The following 15 crystals of space group Pmm2 are shown with density, volume per atom and band gap. The calculations used r2SCAN+D3(BJ) and were run in GPAW.

| crystal | density (g/cm³) | volume per atom (Å³) | band gap (eV) |
|---|---|---|---|
| Al4As3P | 3.4 | 22.04 | 1.7 |
| Be2Cd2TeSe3 | 5.4 | 23.50 | 1.4 |
| ZnBeTeSe | 5.3 | 22.14 | 2.0 |
| GaTlAsP | 6.4 | 24.69 | 0.0 |
| AlInAsP | 4.3 | 23.84 | 1.5 |
| Ca3BiP | 3.4 | 34.70 | 0.3 |
| VReMo2S8 | 5.5 | 17.28 | 0.0 |
| InBN2 | 4.8 | 13.35 | 0.2 |
| VMo3Se8 | 6.6 | 20.20 | 0.0 |
| Ca3AsP | 2.4 | 31.81 | 1.5 |
| AlB3N4 | 2.3 | 10.31 | 2.9 |
| TaW3S8 | 7.5 | 18.23 | 0.0 |
| AlBAs2 | 3.5 | 22.14 | 0.6 |
| TaMoSn2S8 | 5.1 | 21.09 | 0.0 |
| AlIn3As4 | 5.3 | 26.51 | 0.7 |

Most pairs of crystals follow one pattern. The one with the higher density has the smaller band gap. ZnBeTeSe and Ca3BiP go against this. The density of ZnBeTeSe is higher, 5.3 g/cm³ against 3.4 g/cm³. Yet its band gap is larger, 2.0 eV against 0.3 eV. Be2Cd2TeSe3 and VReMo2S8 nearly match in density, at 5.4 g/cm³ and 5.5 g/cm³. They differ clearly in band gap, at 1.4 eV and 0.0 eV. Of these crystals, 3 contain molybdenum. Their mean band gap is 0.0 eV, against 1.1 eV for the others.